Calculations with PBEsol in SIESTA 5.4.2 gave the minimum direct gaps shown here. The set covers 12 crystals that contain silicon. Before these calculations, the geometries were relaxed with PBE. The mean atomic mass is not a calculated result. It follows from the formula.

| crystal | structure | mean atomic mass (u) | minimum direct gap (eV) |
|---|---|---|---|
| Mg2HfSiO6 | R3 | 35.12 | 4.8 |
| CrSi2 | P6_422 | 36.06 | 0.5 |
| RuSi | zinc blende | 64.58 | 0.5 |
| ZnSiH6 | Imma | 12.44 | 2.4 |
| TiSiC2 | P6_3mc | 24.99 | 1.2 |
| LuNbSi2O8 | I-4m2 | 37.67 | 2.7 |
| SrSc2Si2 | P4mm | 46.74 | 0.6 |
| Zn4SiGe3N8 | P1 | 38.72 | 1.9 |
| RuSi | P2_13 | 64.58 | 0.3 |
| In2SiGeO7 | Cm | 40.21 | 2.1 |
| Si3N4 | I-43d | 20.04 | 4.0 |
| SiSn3O8 | Pmmm | 42.68 | 0.6 |

A larger minimum direct gap usually goes with a lower mean atomic mass in this table. Not all pairs follow the trend. Mg2HfSiO6 has a larger minimum direct gap than ZnSiH6 (4.8 eV vs. 2.4 eV). Its mean atomic mass is higher, though: 35.12 u vs. 12.44 u. Of all entries, Mg2HfSiO6 shows the largest minimum direct gap, 4.8 eV. At the other end is RuSi (P2_13), with 0.3 eV.